We have now calculated the band gap, volume per atom and formation energy for 6 crystals that contain chlorine, using revPBE+D3(BJ) in SIESTA, and the results are collected in the table.

```
crystal             band gap (eV)  volume per atom (Å³)  formation energy (eV/atom)
RbClO3 (R3m)                4.764                17.912                      −0.771
CsKCd2Cl6 (Fm-3m)           1.939                29.298                      −1.693
K2AgSbCl6 (Fm-3m)           1.340                30.017                      −1.451
CsKAgSbCl6 (F-43m)          1.384                30.724                      −1.513
Cs2AgSbCl6 (Fm-3m)          1.427                31.423                      −1.577
Rb2ICl (P4/mmm)             3.702                36.639                      −2.146
```

On the whole, the volume per atom goes down as the formation energy goes up, although some crystals may not fit the trend. A case that breaks the pattern is CsKAgSbCl6 next to CsKCd2Cl6. Its formation energy is higher, −1.513 eV/atom compared with −1.693 eV/atom, and still its volume per atom is larger, 30.724 Å³ compared with 29.298 Å³. Rb2ICl comes out on top for volume per atom with 36.639 Å³, while RbClO3 sits at the bottom with 17.912 Å³.